## Computed maximum gap near the Fermi level and maximum atomic spin moment, point defects in crystals that contain hafnium

Scope: 9 point defects in crystals that contain hafnium. Quantities: maximum gap near the Fermi level and maximum atomic spin moment. Method: PBE, run in Quantum ESPRESSO.

```
crystal    crystal structure                                      defect  max. gap near the Fermi level (eV)  max. spin moment of an atom (μB)
HfSnPb2O6               Amm2                                     8.33% N                                 1.3                             0.603
HfSn3O8                 Pmmm  Sn vacancy (site 1 of 3), cell of 23 atoms                                 1.3                             0.526
Hf3Si3N8                  R3                                     6.25% C                                 1.5                             0.421
Zr2HfSiO8               Cmm2  Zr vacancy (site 2 of 2), cell of 23 atoms                                 2.2                             0.636
ZrHfO4                 I-4m2                  Bi-doped, cell of 30 atoms                                 2.6                             0.116
MgHfAl2O6               Imm2                  Bi-doped, cell of 40 atoms                                 2.9                             0.087
HfGeO4                I4_1/a                  Al-doped, cell of 24 atoms                                 4.1                             0.105
HfSi3O8                   P2  Si vacancy (site 3 of 3), cell of 23 atoms                                 4.5                             0.415
Li2HfF6                P-31m                Li vacancy, cell of 26 atoms                                 7.7                             0.085
```

- The maximum gap near the Fermi level and the maximum atomic spin moment tend to move in opposite directions. Where the maximum gap near the Fermi level is larger, the maximum atomic spin moment is mostly smaller.
- Compare the Zr vacancy in Zr2HfSiO8 and the Sn vacancy in HfSn3O8. The maximum gap near the Fermi level is 2.2 eV for the Zr vacancy in Zr2HfSiO8 and 1.3 eV for the Sn vacancy in HfSn3O8, and the maximum atomic spin moment is 0.636 μB for the Zr vacancy in Zr2HfSiO8 and 0.526 μB for the Sn vacancy in HfSn3O8. The crystal with the larger maximum gap near the Fermi level thus has the larger maximum atomic spin moment, against the tendency.
- The comparison of the Si vacancy in HfSi3O8 with Bi-doped MgHfAl2O6 gives another exception. The values of maximum gap near the Fermi level are 4.5 eV for the Si vacancy in HfSi3O8 and 2.9 eV for Bi-doped MgHfAl2O6, and those of maximum atomic spin moment are 0.415 μB and 0.087 μB. The maximum gap near the Fermi level of the Si vacancy in HfSi3O8 is thus larger, while its maximum atomic spin moment is larger.